The density and lattice parameter a of 14 crystals with the zinc-blende structure were calculated with RPBE+D3(BJ), using VASP, and are given in the table.

| crystal | density (g/cm³) | a (Å) |
|---|---|---|
| BAs | 5.8 | 4.63 |
| CdS | 5.1 | 5.73 |
| CuI | 6.7 | 5.74 |
| HgTe | 8.7 | 6.31 |
| AlN | 3.5 | 4.27 |
| GaAs | 5.8 | 5.50 |
| ZnS | 4.5 | 5.26 |
| GaP | 4.5 | 5.29 |
| BP | 3.3 | 4.39 |
| MgO | 3.0 | 4.45 |
| InAs | 6.1 | 5.91 |
| CdSe | 6.0 | 5.96 |
| ZnSe | 5.7 | 5.51 |
| AlAs | 4.1 | 5.50 |

- A larger lattice parameter a generally goes with a higher density here, though not in every case.
- AlAs and BAs go against this: AlAs has the larger lattice parameter a (5.50 Å against 4.63 Å) but the lower density (4.1 g/cm³ against 5.8 g/cm³).
- Density is not monotonic down the group (BAs 5.8 g/cm³, AlAs 4.1 g/cm³, GaAs 5.8 g/cm³, InAs 6.1 g/cm³).
- HgTe has the highest density at 8.7 g/cm³. MgO has the lowest density at 3.0 g/cm³.